The band gaps of 9 crystals that contain silver were calculated with HSE03 in VASP, and the results are collected in the following table. The calculations were done on structures relaxed beforehand with a separate method, PBEsol. The mean atomic mass is simply obtained from the formula of each crystal, not from the calculations.

| crystal | structure | band gap (eV) | mean atomic mass (u) |
|---|---|---|---|
| AgAuTe4 | P2/c | 0.00 | 135.87 |
| AgBiSe2 | R-3m | 0.50 | 118.70 |
| Cs2AgBiBr6 | P4/mmm | 0.00 | 106.21 |
| AgBr | rock salt | 1.79 | 93.89 |
| Ag6ICl5 | Cmmm | 1.79 | 79.28 |
| AlAgSeS | I2_12_12_1 | 2.48 | 61.47 |
| Cs2YAgF6 | Fm-3m | 4.99 | 57.66 |
| AlAgO2 | P6_3/mmc | 2.67 | 41.71 |
| AgHF2 | R-3m | 3.26 | 36.72 |

The band gap and the mean atomic mass tend to move in opposite directions: where the band gap is larger, the mean atomic mass is usually lower. One exception is AgBiSe2 compared with Cs2AgBiBr6. Its band gap of 0.50 eV exceeds the 0.00 eV of Cs2AgBiBr6, while its mean atomic mass of 118.70 u is higher than the 106.21 u of Cs2AgBiBr6.